So what we're looking at is work function, mean nearest-neighbour distance and surface energy for 6 films with (100) faces, all calculated with PBEsol in VASP.

\begin{tabular}{lrrrrr}
\hline
crystal & crystal structure & film & work function (eV) & mean nearest-neighbour distance (Å) & surface energy (J/m²) \\
\hline
Sc3In2N5(100) & C2/m & 13.8 Å & 5.12 & 2.1776 & 2.46 \\
CoNiPdSi6(100) & Imm2 & 5.7 Å & 4.90 & 2.3165 & 1.54 \\
Ti2O3(100) & Pnma & 11.7 Å & 4.61 & 1.9811 & 1.57 \\
TiAsTe(100) & Immm & 3.5 Å & 4.50 & 2.5295 & 0.87 \\
LaTe2(100) & Pma2 & 15.8 Å & 4.39 & 3.1696 & 0.68 \\
AgAuSn(100) & I4mm & 9.2 Å & 4.31 & 2.8022 & 0.81 \\
\hline
\end{tabular}

If you sort by surface energy, you'll see that the work function mostly goes up along with it, so a higher surface energy tends to come with a larger work function. If you compare Ti2O3(100) with CoNiPdSi6(100), it goes against the trend. Ti2O3(100) has the higher surface energy (1.57 J/m² against 1.54 J/m²), and still its work function (4.61 eV) is smaller than that of CoNiPdSi6(100) (4.90 eV).